### Net spin moment per atom and density of crystals of space group Pmc2_1 from calculation

Here you find 6 crystals of space group Pmc2_1 with their net spin moment per atom and density, each calculated with r2SCAN in VASP.

| crystal | net moment per atom (μB) | density (g/cm³) |
|---|---|---|
| MnFeH2O4 | 0.1 | 4.4 |
| Mg3FeSi2O8 | 0.3 | 3.6 |
| TiVO4 | 0.2 | 2.8 |
| HfVO4 | 0.2 | 4.6 |
| Al4FeOs | 0.2 | 7.2 |
| AlCoNO | 0.8 | 4.4 |

If you sort by net spin moment per atom, the densities come out with no clear pattern.